**Values of maximum zone-centre phonon frequency without LO shift, minimum optical phonon frequency and volume per atom in crystals of space group P-6m2 that contain selenium**

Here we report calculated maximum zone-centre phonon frequency without LO shift, minimum optical phonon frequency and volume per atom for 6 crystals of space group P-6m2 that contain selenium. All values come from PBE calculations run in VASP 6.6.1.

| crystal | max. phonon at Γ, no LO shift (cm⁻¹) | min. optical phonon at Γ (cm⁻¹) | volume per atom (Å³) |
|---|---|---|---|
| Cu2TeSe | 170.5 | 78.3 | 19.1 |
| Pd2TeSe | 173.4 | 75.4 | 20.4 |
| Sr3Se2S | 256.4 | 34.6 | 30.3 |
| Y2MgSe4 | 292.2 | 32.0 | 32.5 |
| Ba3Se2S | 230.7 | 29.5 | 36.1 |
| La2Se2S | 303.1 | -54.7 | 35.1 |

Looking at the volume per atom, the largest value belongs to Ba3Se2S (36.1 Å³) and the smallest to Cu2TeSe (19.1 Å³). The minimum optical phonon frequency and the volume per atom largely run against each other here: a higher minimum optical phonon frequency usually comes with a smaller volume per atom. The trend does not hold for Ba3Se2S and La2Se2S. Although the minimum optical phonon frequency of Ba3Se2S is higher (29.5 cm⁻¹ versus -54.7 cm⁻¹), its volume per atom (36.1 Å³) is larger than that of La2Se2S (35.1 Å³). Of the crystals listed, 3 contain sulfur. Their volume per atom averages 33.8 Å³, against 24.0 Å³ for the remaining ones. The phonon frequencies in the table follow the usual convention, with imaginary frequencies given a negative sign. A structure with such a frequency is not stable in this form.